Results for crystals that contain sulfur: band gap and effective electron mass

The table covers 6 crystals that contain sulfur. Its columns give the band gap and effective electron mass. Every value comes from a calculation with vdW-DF-cx in SIESTA 5.4.2. The structures used here come from an earlier relaxation with PBE+D3(BJ).

```
crystal    structure  band gap (eV)  electron mass (mₑ)
Ga3SeS2         C2/m            1.3                0.16
AlInS3            Cm            1.0                0.40
ZrHfSnS6        P3m1            0.7                0.52
Sn5Se3S7          Cm            0.7                0.32
W3MoSe5S3       P3m1            0.6                0.61
Ti2Sn3S10       C2/m            0.4                0.87
```

Where the band gap is larger, the effective electron mass is mostly smaller. Check AlInS3 and Sn5Se3S7 for yourself. AlInS3 has the larger band gap (1.0 eV, against 0.7 eV for Sn5Se3S7), yet its effective electron mass (0.40 mₑ) is larger than that of Sn5Se3S7 (0.32 mₑ). For Ga3SeS2, the band gap is 1.3 eV. No other crystal here reaches that. At the other end stands Ti2Sn3S10, with 0.4 eV.